Listed below are 17 crystals of space group Imma with their minimum direct gap and density. The values were calculated in VASP at the PBE level.

```
crystal   minimum direct gap (eV)  density (g/cm³)
Ca3SiO                        0.1             2.58
Cd2SnO4                       0.2             6.59
BaSnO3                        0.4             6.92
Si4Ge                         0.5             2.92
Si2Ge                         0.9             3.31
GaInCdO4                      1.0             6.49
InGaZnO4                      1.5             6.18
Si2GeN4                       1.9             4.86
Hg2TeS                        2.0             5.15
TaNbO5                        2.0             5.95
MgSnO2                        2.0             4.06
HfPbO3                        2.3            10.19
MgGa2O4                       2.4             5.13
Mg2SnO4                       2.5             4.60
Mg2TiO4                       2.7             3.46
MgAlGaO4                      3.7             4.28
YAlO3                         4.4             5.24
```

Of the crystals in the table, HfPbO3 had the highest density, at 10.19 g/cm³, and Ca3SiO the lowest, at 2.58 g/cm³. No clear relation between the density and the minimum direct gap was seen in this table. A mean density of 3.42 g/cm³ was found for the 4 crystals that contain silicon, compared with 5.71 g/cm³ for the remaining ones.